We calculated the electron affinity, band gap and ionisation energy for 9 films with (100) faces and collected the results in the table below. The method was PBE+D3(BJ), and the program was VASP. All structures had been relaxed with PBE before we ran the calculations described here.

<table>
<tr><th>crystal</th><th>crystal structure</th><th>film</th><th>electron affinity (eV)</th><th>band gap (eV)</th><th>ionisation energy (eV)</th></tr>
<tr><td>SnO2(100)</td><td>rutile</td><td>12.0 Å</td><td>6.653</td><td>1.32</td><td>8.0</td></tr>
<tr><td>SnSiO4(100)</td><td>P-42_1m</td><td>9.1 Å</td><td>5.539</td><td>1.82</td><td>7.4</td></tr>
<tr><td>Al2GaAs3(100)</td><td>Imm2</td><td>6.1 Å</td><td>4.897</td><td>0.35</td><td>5.2</td></tr>
<tr><td>In3AsP2(100)</td><td>I-4m2</td><td>8.5 Å</td><td>4.052</td><td>1.02</td><td>5.1</td></tr>
<tr><td>Ga3Sb2As(100)</td><td>Imm2</td><td>8.6 Å</td><td>3.973</td><td>0.69</td><td>4.7</td></tr>
<tr><td>Al2InP3(100)</td><td>Cmc2_1</td><td>12.0 Å</td><td>3.934</td><td>1.79</td><td>5.7</td></tr>
<tr><td>Al3Ga2As3P2(100)</td><td>Imm2</td><td>4.0 Å</td><td>3.669</td><td>1.94</td><td>5.6</td></tr>
<tr><td>LaAgSO(100)</td><td>P4/nmm</td><td>4.1 Å</td><td>3.348</td><td>1.43</td><td>4.8</td></tr>
<tr><td>CsNa2BO3(100)</td><td>Pmmn</td><td>8.8 Å</td><td>2.316</td><td>1.65</td><td>4.0</td></tr>
</table>

When we sorted the crystals by ionisation energy, the electron affinity mostly rose along with it: where the ionisation energy was higher, the electron affinity was usually larger too. Not all crystals followed this. Compared with Al2GaAs3(100), Al2InP3(100) had a higher ionisation energy, 5.7 eV against 5.2 eV, and still a smaller electron affinity, 3.934 eV against 4.897 eV.

Al3Ga2As3P2(100) was also an exception: its ionisation energy was higher than that of In3AsP2(100) (5.6 eV against 5.1 eV), yet its electron affinity was smaller (3.669 eV against 4.052 eV). Looking down the electron affinity column, we found the largest value for SnO2(100) (6.653 eV) and the smallest for CsNa2BO3(100) (2.316 eV).